# Densities of states near the Fermi level across crystals of space group R-3m

For 13 crystals of space group R-3m, I give the densities of states near the Fermi level below. These are calculated values, obtained with LDA as implemented in FLEUR. I used structures that had already been relaxed with PBE. I took the mean atomic mass from the formula, not from the calculations.

```
crystal     mean atomic mass (u)  DOS within 0.2 eV of the Fermi level (states/eV per atom)
ZrZn2AuPd4                105.58                                                       0.55
ZrCuN2                     45.70                                                       0.93
NbMn                       73.92                                                       1.02
Hf3NbN4                    85.55                                                       0.35
CoPtO2                     71.50                                                       0.20
PdPt                      150.75                                                       1.96
Ti2Si                      41.27                                                       0.55
Hf3TiN4                    79.92                                                       0.32
Hg2BiBr                   172.52                                                       0.49
Al2PCl                     30.10                                                       0.41
Ni4CuAgSn2                 80.45                                                       0.56
LaCeH6                     35.63                                                       0.94
ZrTiC2                     40.78                                                       0.16
```

I find the highest density of states near the Fermi level for PdPt (1.96 states/eV per atom) and the lowest for ZrTiC2 (0.16 states/eV per atom). The mean atomic mass does not follow the density of states near the Fermi level in any clear way here.